Transverse speed of sound and shear modulus of crystals that contain mercury

Each row is one of 12 crystals that contain mercury. The transverse speed of sound and shear modulus come from calculations with MACE-MPA-0+D3(BJ). The program was MACE 0.3.16.

| crystal | structure | transverse speed of sound (km/s) | shear modulus (GPa) |
|---|---|---|---|
| Hg2GeSnAs3P | P1 | 1.409 | 14 |
| MgZn5Hg2Te4S4 | P1 | 1.578 | 14 |
| Cs2HgS2O6 | R-3m | 1.195 | 7 |
| HgCdTe2 | Cm | 1.325 | 12 |
| Hg2GeSnAsP3 | P1 | 1.668 | 18 |
| Hg3SeS2 | P3m1 | 1.216 | 11 |
| Mg2Zn3HgO6 | C2 | 2.379 | 33 |
| Ca2MgHg3O6 | C2/m | 1.695 | 20 |
| Hg3TeS2 | C2 | 1.211 | 12 |
| Cd5Hg3Te6SeS | P1 | 1.381 | 12 |
| ZnHgSe2 | P3m1 | 1.474 | 15 |
| ZnHgSe2 | R3m | 1.504 | 15 |

The shear modulus ranges from 7 GPa for Cs2HgS2O6 to 33 GPa for Mg2Zn3HgO6. Compare the transverse speed of sound with the shear modulus. In most cases the crystal whose transverse speed of sound is higher also has the higher shear modulus.

MgZn5Hg2Te4S4 is an exception. Its transverse speed of sound is higher than that of ZnHgSe2 (P3m1) (1.578 km/s against 1.474 km/s). Yet its shear modulus is lower: 14 GPa against 15 GPa. For the 3 crystals that contain magnesium, the shear modulus averages 22 GPa. For all the others it averages 13 GPa.

A calculation cannot show that a crystal can be made. Some of those listed exist only on paper.